The table lists the mean nearest-neighbour distance, density and band gap of 8 crystals of space group Fm-3m, calculated with PBE+D3(BJ) in VASP. The mean atomic mass is taken from the formulas. It is not an output of the calculations.

| crystal | mean atomic mass (u) | mean nearest-neighbour distance (Å) | density (g/cm³) | band gap (eV) |
|---|---|---|---|---|
| Cs2GaTlF6 | 65 | 2.2832 | 5.487 | 4.72 |
| Cs2NaAlCl6 | 53 | 2.6483 | 3.250 | 4.11 |
| Cs2CdHgBr6 | 106 | 3.0070 | 5.064 | 0.00 |
| BiF3 | 66 | 2.4804 | 9.399 | 4.04 |
| K2LuAgCl6 | 57 | 2.7891 | 3.354 | 3.48 |
| Ga3Au | 102 | 2.8435 | 9.526 | 0.00 |
| AuSn3 | 138 | 3.1446 | 9.592 | 0.00 |
| Al3Au | 69 | 2.7769 | 6.999 | 0.00 |

Across the table, a higher density and a higher mean atomic mass generally occur together. BiF3 runs against this trend: its density is higher than that of Cs2CdHgBr6 (9.399 g/cm³ against 5.064 g/cm³), yet its mean atomic mass is lower (66 u against 106 u). Although the atoms of Cs2CdHgBr6 are heavier, its density is below that of BiF3. Its volume per atom of 34.703 Å³, compared with 11.747 Å³ for BiF3, accounts for this. AuSn3 has the highest density (9.592 g/cm³) and Cs2NaAlCl6 the lowest density (3.250 g/cm³). A mean density of 8.706 g/cm³ holds for the 3 crystals that contain gold, compared with 5.311 g/cm³ for the remaining ones. The density of BiF3 (9.399 g/cm³) is close to that of Ga3Au (9.526 g/cm³), yet their mean atomic mass values differ clearly (66 u and 102 u). Such calculations leave open whether all of these crystals can be made. Several are so far only on paper.